## Electron affinity, ionisation energy and band gap in a set of films with (100) faces that contain oxygen

Here we look at 8 films with (100) faces that contain oxygen. Their electron affinity, ionisation energy and band gap were calculated with PBE in GPAW and are given in the table. The calculations start from structures that had already been relaxed with PBEsol.

\begin{tabular}{lrrrrr}
\hline
crystal & crystal structure & film & electron affinity (eV) & ionisation energy (eV) & band gap (eV) \\
\hline
CsCNO(100) & Pnma & 11.7 Å & 1.407 & 5.8 & 4.4 \\
GaPO4(100) & I-4 & 7.4 Å & 4.963 & 8.2 & 3.2 \\
VSbO4(100) & I-4m2 & 3.9 Å & 4.335 & 6.8 & 2.4 \\
Ta2O5(100) & Pmmn & 5.8 Å & 3.934 & 6.1 & 2.1 \\
ZrSi3O8(100) & Cmmm & 9.1 Å & 5.005 & 6.9 & 1.9 \\
TiO2(100) & – & 12 Å, O at the surface & 4.285 & 6.0 & 1.7 \\
ZnO(100) & P4\_2/mnm & 5.5 Å & 3.949 & 5.4 & 1.4 \\
PbO2(100) & Pbcn & 7.6 Å & 7.085 & 7.5 & 0.5 \\
\hline
\end{tabular}

As a rule of thumb for this table, the electron affinity is larger in crystals whose ionisation energy is higher. Not every pair fits. CsCNO(100) has an ionisation energy of 5.8 eV and ZnO(100) one of 5.4 eV, so the ionisation energy of CsCNO(100) is higher, but the electron affinity of CsCNO(100) is smaller: 1.407 eV, compared with 3.949 eV for ZnO(100). Of the crystals in the table, GaPO4(100) has the highest ionisation energy, at 8.2 eV, and ZnO(100) has the lowest ionisation energy, at 5.4 eV.